The table below contains 12 crystals of two elements, together with their longitudinal speed of sound, shear modulus and Debye temperature as calculated in UPET with PET-OMat-S.

| crystal | structure | longitudinal speed of sound (km/s) | shear modulus (GPa) | elastic Debye temperature (K) |
|---|---|---|---|---|
| MnAl2 | fluorite | 6.41 | 42.1 | 446.26 |
| Ru6W | I4/mmm | 6.00 | 142.8 | 450.71 |
| Co4Pd | I4/mmm | 5.38 | 88.2 | 440.43 |
| CoCu | P-3m1 | 5.32 | 66.8 | 405.06 |
| AlPt | P2_13 | 4.76 | 73.6 | 330.33 |
| NiW3 | Cu3Au type | 4.64 | 63.0 | 263.42 |
| LuH2 | fluorite | 4.22 | 58.4 | 376.89 |
| Al4Te3 | R-3m | 4.08 | 25.4 | 263.88 |
| ThPt5 | P6/mmm | 4.06 | 75.3 | 258.26 |
| Li3In | Fm-3m | 3.75 | 14.3 | 270.03 |
| Ga3Ge2 | P4/mbm | 3.56 | 17.1 | 210.13 |
| VAu3 | Cu3Au type | 3.00 | 11.9 | 115.55 |

The shear modulus ranges from 11.9 GPa for VAu3 to 142.8 GPa for Ru6W. The table shows a tendency for the longitudinal speed of sound to be higher in crystals whose shear modulus is higher. One exception concerns ThPt5 and MnAl2. The shear modulus is higher for ThPt5 (75.3 GPa) than for MnAl2 (42.1 GPa), while the longitudinal speed of sound of ThPt5, at 4.06 km/s, is lower than that of MnAl2, at 6.41 km/s.